This section reports band gaps of 9 crystals that contain molybdenum, computed with PBEsol+DMFT in w2dynamics. Structures were taken from a prior relaxation with r2SCAN+D3(BJ). The calculations assume a paramagnet at 600 K. Mean atomic masses follow from the formula of each crystal and are not results of the calculations.

| crystal | structure | mean atomic mass (u) | band gap (eV) |
|---|---|---|---|
| MoSe2 | R3m | 85 | 0.88 |
| WMoSe2S2 | P3m1 | 84 | 0.85 |
| WMo3Se4S4 | Cm | 76 | 0.93 |
| WMo3SeS7 | Cm | 65 | 0.90 |
| WMo3S8 | Imm2 | 61 | 0.87 |
| MoSeS | R3m | 69 | 0.83 |
| WMo3Se6S2 | Cm | 84 | 0.87 |
| NbW2MoS8 | Pmm2 | 68 | 0.00 |
| TaMoS4 | P-3m1 | 68 | 0.00 |

- With almost equal band gaps, 0.88 eV for MoSe2 and 0.87 eV for WMo3S8, the two crystals differ clearly in mean atomic mass, at 85 u and 61 u.
- No clear dependence of the mean atomic mass on the band gap can be read from the table.
- Averaged over the 6 crystals that contain selenium, the band gap is 0.88 eV, against 0.29 eV for the remaining crystals.